**Calculated gap between filled and empty levels and maximum shift of a host atom for sulfur vacancies**

Below are 18 sulfur vacancies. Their gap between filled and empty levels and maximum shift of a host atom come from rev-vdW-DF2 calculations carried out in VASP.

```
crystal      crystal structure                                                               defect  gap between filled and empty levels (eV)  max. shift of a host atom (Å)
Mo4Se3S5                  P3m1                            S vacancy (site 5 of 5), cell of 35 atoms                                      0.02                           0.09
W3MoSe5S3                 P3m1                            S vacancy (site 2 of 3), cell of 35 atoms                                      0.05                           0.05
ZnIn2S4                    R3m                  S vacancy (next to 3 In and 1 Zn), cell of 27 atoms                                      0.68                           1.47
WMoTe2S2                  P3m1                           S vacancy (next to 3 Mo), cell of 23 atoms                                      0.00                           0.05
WS2                   P6_3/mmc                                          S vacancy, cell of 23 atoms                                      0.44                           0.05
PbS                     P6_3mc                                          S vacancy, cell of 35 atoms                                      0.18                           0.14
PdPtSe2S2                  P-1                   S vacancy (next to 2 Pt and 1 S), cell of 23 atoms                                      0.16                           0.54
WMoSe3S                   P3m1                           S vacancy (next to 3 Mo), cell of 35 atoms                                      0.00                           0.12
GeSb2Te3S                  R3m                                          S vacancy, cell of 27 atoms                                      0.00                           0.21
GeSb2S4                    R3m                            S vacancy (site 3 of 4), cell of 27 atoms                                      0.11                           0.35
TaReMo2S8                 Pmm2                            S vacancy (site 2 of 4), cell of 23 atoms                                      0.46                           0.05
Mo2TeSe2S                 P3m1                                          S vacancy, cell of 23 atoms                                      0.00                           0.07
Mo4Se5S3                  P3m1                            S vacancy (site 1 of 3), cell of 35 atoms                                      0.07                           0.10
MoTeS                    P-3m1  S vacancy, +3% biaxial strain in the (0001) plane, cell of 23 atoms                                      0.00                           0.12
Ga2SeS                   P-6m2                                          S vacancy, cell of 31 atoms                                      0.34                           0.13
PtSn2Se2S4               P-3m1                           S vacancy (next to 3 Pt), cell of 35 atoms                                      0.12                           0.11
SnSeS                     P3m1                                          S vacancy, cell of 26 atoms                                      0.30                           0.80
Bi2Sb2Te3S3                R3m                            S vacancy (site 1 of 3), cell of 29 atoms                                      0.06                           0.16
```

In this table, the maximum shift of a host atom and the gap between filled and empty levels show no clear relation.